# Crystals of the Cu3Au type and their calculated maximum atomic spin moments

For 14 crystals of the Cu3Au type, the maximum atomic spin moments given in the table were obtained from PBEsol calculations performed with FLEUR. Prior to these calculations, all structures were relaxed with PBE. The column of mean atomic masses is derived from the formulas and is not a result of the calculations.

\begin{tabular}{lrr}
\hline
crystal & max. spin moment of an atom (μB) & mean atomic mass (u) \\
\hline
VPd3 & 1.36 & 93 \\
FePd3 & 3.32 & 94 \\
Co3Rh & 1.81 & 70 \\
Co3Pd & 1.83 & 71 \\
FeCo3 & 2.62 & 58 \\
Fe3Pd & 2.76 & 68 \\
FeNi3 & 2.90 & 58 \\
GaNi3 & 0.21 & 61 \\
MnPt3 & 3.72 & 160 \\
Co3Mo & 0.00 & 68 \\
NiIr3 & 0.56 & 159 \\
FeIr3 & 2.74 & 158 \\
MnZn3 & 2.85 & 63 \\
Co3Ru & 1.03 & 69 \\
\hline
\end{tabular}

Of all entries, MnPt3 shows the largest maximum atomic spin moment, 3.72 μB, and Co3Mo the smallest, 0.00 μB. Comparing the mean atomic mass with the maximum atomic spin moment, we find no clear trend in this table. A mean maximum atomic spin moment of 2.87 μB is found for the 5 crystals that contain iron, against 1.49 μB for the remaining crystals.